## Films that contain gold: net spin moment per atom and density of states near the Fermi level

This entry collects net spin moment per atom and density of states near the Fermi level of 6 films that contain gold. We calculated everything with PBE, using SIESTA. The crystal structures were relaxed beforehand with PBEsol.

```
crystal	crystal structure	film	net moment per atom (μB)	DOS within 0.2 eV of the Fermi level (states/eV per atom)
Mn3AuPd2(010)	Cmmm	6.0 Å	2.25	0.6
Ni3AuPd(100)	–	7 Å, Au at the surface	0.49	1.6
Ni3Au2(10-11)	R-3m	9.4 Å	0.35	1.4
MnAu2(110)	I4/mmm	11.8 Å	1.39	0.4
Ni6AuPd(110)	–	8 Å, Au at the surface	0.54	1.6
Co3Au(111)	Cu3Au type	6.3 Å	1.32	0.8
```

The net spin moment per atom runs from 0.35 μB for Ni3Au2(10-11) up to 2.25 μB for Mn3AuPd2(010). On the whole, crystals with a larger net spin moment per atom have a lower density of states near the Fermi level, though not every pair follows this.

Ni6AuPd(110) and Ni3Au2(10-11) don't fit this. The net spin moment per atom of Ni6AuPd(110) is larger (0.54 μB vs. 0.35 μB), but its density of states near the Fermi level of 1.6 states/eV per atom is higher than the 1.4 states/eV per atom of Ni3Au2(10-11). Mean net spin moment per atom: 0.46 μB for the 3 crystals that contain nickel, 1.65 μB for all others.